Young's modulus and density of crystals of two elements, a worked exercise

The Young's modulus and density of 9 crystals of two elements appear in the table that follows. They come from calculations with r2SCAN+D3(BJ)-ATM, carried out in the unnamed code.

| crystal | structure | Young's modulus (GPa) | density (g/cm³) |
|---|---|---|---|
| TaC | P6_3/mmc | 196.61 | 12.364 |
| TaC | zinc blende | 242.47 | 11.565 |
| RuSe2 | Pa-3 | 258.05 | 8.161 |
| InSe | rock salt | 42.76 | 6.482 |
| GaTe | P6_3/mmc | 39.25 | 5.337 |
| MgTe | rock salt | 87.09 | 4.874 |
| SiSn | Pmm2 | 93.15 | 4.555 |
| GaS | R-3m | 53.72 | 3.886 |
| MgCl2 | R-3m | 33.29 | 2.366 |

Looking down the Young's modulus column, the values run from 33.29 GPa for MgCl2 up to 258.05 GPa for RuSe2. Crystals with a higher density tend, on the whole, to have a higher Young's modulus as well. Compare InSe with SiSn. The density of InSe is higher (6.482 g/cm³ against 4.555 g/cm³), while its Young's modulus is lower (42.76 GPa against 93.15 GPa).